# Computed values: minimum optical phonon frequency, formation energy and maximum zone-centre phonon frequency without LO shift of crystals that contain oxygen

In this example, Quantum ESPRESSO 7.5 and PBEsol were used to calculate the minimum optical phonon frequency, formation energy and maximum zone-centre phonon frequency without LO shift for 8 crystals that contain oxygen, and the results are collected in the table below.

```
crystal            min. optical phonon at Γ (cm⁻¹)  formation energy (eV/atom)  max. phonon at Γ, no LO shift (cm⁻¹)
LaNbO4 (C2/c)                                  112                     -3.2326                                785.81
LiTa2HO6 (R3)                                -1395                     -2.2887                               1172.66
Li2CO3 (C2/c)                                   93                     -1.9720                               1480.82
ZnGa2O4 (spinel)                               127                     -1.8659                                686.47
AlGaAg2O4 (P-3m1)                               41                     -1.6544                                722.77
RbLiO (P4/nmm)                                  60                     -1.4242                                568.05
MgNi2O3 (P-3m1)                                163                     -1.2836                                529.74
NiO (P4_2/mmc)                                 216                     -0.9106                                673.88
```

Next, compare formation energy and maximum zone-centre phonon frequency without LO shift. In this table, a higher formation energy usually goes along with a lower maximum zone-centre phonon frequency without LO shift. Exceptions do occur, such as Li2CO3 compared with LaNbO4. With -1.9720 eV/atom against -3.2326 eV/atom, Li2CO3 has the higher formation energy, but its maximum zone-centre phonon frequency without LO shift (1480.82 cm⁻¹) is higher than that of LaNbO4 (785.81 cm⁻¹). Whenever a phonon frequency in the table is negative, read it as an imaginary frequency. This means that the structure, as given, is not stable.